## Results for point defects in crystals that contain selenium: density of states near the Fermi level and substitution energy

Below are 9 point defects in crystals that contain selenium with their density of states near the Fermi level and substitution energy. The values come from calculations with r2SCAN+D3(BJ), run in VASP 6.6.1.

| crystal | crystal structure | defect | DOS within 0.4 eV of the Fermi level (states/eV per atom) | substitution energy (eV) |
|---|---|---|---|---|
| Sb8Se3 | R-3m | S-doped, cell of 33 atoms | 0.15 | 0.0 |
| PdPt5Se12 | C2/m | As-doped, cell of 36 atoms | 0.18 | 0.5 |
| TiPt3Se7S | Pm | P-doped, cell of 24 atoms | 0.19 | 0.6 |
| ZrPt2Se6 | P-3m1 | V-doped, cell of 36 atoms | 0.20 | 2.5 |
| Hf2TeSeS2 | P3m1 | Y-doped, cell of 24 atoms | 0.21 | -0.3 |
| ZrHfTe2Se2 | P2/m | I-doped, cell of 24 atoms | 0.28 | -0.4 |
| MoTeSe | Pm | Cl-doped, cell of 24 atoms | 0.29 | -0.7 |
| W2Mo2Te5Se3 | Pm | Bi-doped, cell of 24 atoms | 0.33 | 1.2 |
| NbWSe4 | P-6m2 | Sb-doped, cell of 24 atoms | 0.46 | 3.6 |

The density of states near the Fermi level ranges from 0.15 states/eV per atom for S-doped Sb8Se3 to 0.46 states/eV per atom for Sb-doped NbWSe4. The density of states near the Fermi level does not follow the substitution energy in any clear way. The table can be split by whether the crystals contain platinum. The 3 that do have a mean density of states near the Fermi level of 0.19 states/eV per atom. The others have a mean of 0.29 states/eV per atom.

Each defect is neutral. Its energy assumes atoms are exchanged with the pure elements.